All values in the table are calculated. They cover the Young's modulus and density of states near the Fermi level of 7 crystals that contain hafnium and come from r2SCAN runs in VASP.

```
crystal	structure	Young's modulus (GPa)	DOS within 0.2 eV of the Fermi level (states/eV per atom)
HfAg3C	Pm-3m	26.8	0.858
HfTiBr6	Fm-3m	50.6	0.649
HfWSi	P3m1	94.7	0.434
HfPt	CsCl type	102.6	0.721
HfCo	CsCl type	215.9	0.396
HfSi	Cmcm	249.6	0.245
HfRu2Sn	Heusler	310.9	0.098
```

The highest density of states near the Fermi level belongs to HfAg3C (0.858 states/eV per atom), the lowest density of states near the Fermi level to HfRu2Sn (0.098 states/eV per atom). In most cases a crystal with a higher Young's modulus has a lower density of states near the Fermi level. The tendency does not hold for HfPt against HfTiBr6: the Young's modulus is higher for HfPt (102.6 GPa against 50.6 GPa), whereas its density of states near the Fermi level is higher (0.721 states/eV per atom against 0.649 states/eV per atom).